The following table contains effective electron mass and minimum direct gap for 6 crystals of 5 elements. The values were calculated with VASP at the r2SCAN level. All crystal structures had first been relaxed with LDA before the values were calculated. No calculation is required for the mean atomic mass, which is determined by the formula.

| crystal | mean atomic mass (u) | electron mass (mₑ) | minimum direct gap (eV) |
|---|---|---|---|
| AlGaIn2As2P2 (Pmm2) | 67.3 | 0.115 | 1.394 |
| ZrTiCd2S2O4 (I4mm) | 49.2 | 0.377 | 1.467 |
| Sr2ZrSnS2O4 (I4/m) | 51.3 | 0.388 | 3.542 |
| LaScAlInO6 (R3) | 42.2 | 0.473 | 3.728 |
| LaScAlBiO6 (R3) | 51.6 | 0.480 | 3.412 |
| LaLuScAlO6 (R3) | 48.2 | 2.987 | 5.275 |

The effective electron mass is mostly larger where the minimum direct gap is larger. Against this trend, the effective electron mass of Sr2ZrSnS2O4 (0.388 mₑ) is smaller than that of LaScAlBiO6 (0.480 mₑ), even though the minimum direct gap of Sr2ZrSnS2O4 (3.542 eV) is larger than that of LaScAlBiO6 (3.412 eV).